In this exercise we work with 6 crystals that contain silicon, whose effective electron mass, Young's modulus and transverse speed of sound were computed at the PBEsol level in the unnamed code.

\begin{tabular}{lrrr}
\hline
crystal & electron mass (mₑ) & Young's modulus (GPa) & transverse speed of sound (km/s) \\
\hline
Li2HgSiSe4 (Aem2) & 0.2 & 35 & 1.65 \\
Mg4Si3SnN8 (P3m1) & 0.2 & 188 & 4.44 \\
AlAgSiTe4 (I-4) & 0.4 & 49 & 1.89 \\
SiGeO4 (P2\_1) & 0.6 & 54 & 3.08 \\
Si5GeN8 (I-4) & 0.7 & 348 & 5.92 \\
CrSi2 (P6\_422) & 0.8 & 397 & 5.69 \\
\hline
\end{tabular}

At the top of the range stands CrSi2, with a Young's modulus of 397 GPa. At the bottom stands Li2HgSiSe4, with 35 GPa. As a rule, though not without exceptions, a higher Young's modulus goes together with a higher transverse speed of sound in this table. Against the tendency, CrSi2 combines a higher Young's modulus than Si5GeN8 (397 GPa against 348 GPa) with a transverse speed of sound that is lower (5.69 km/s against 5.92 km/s).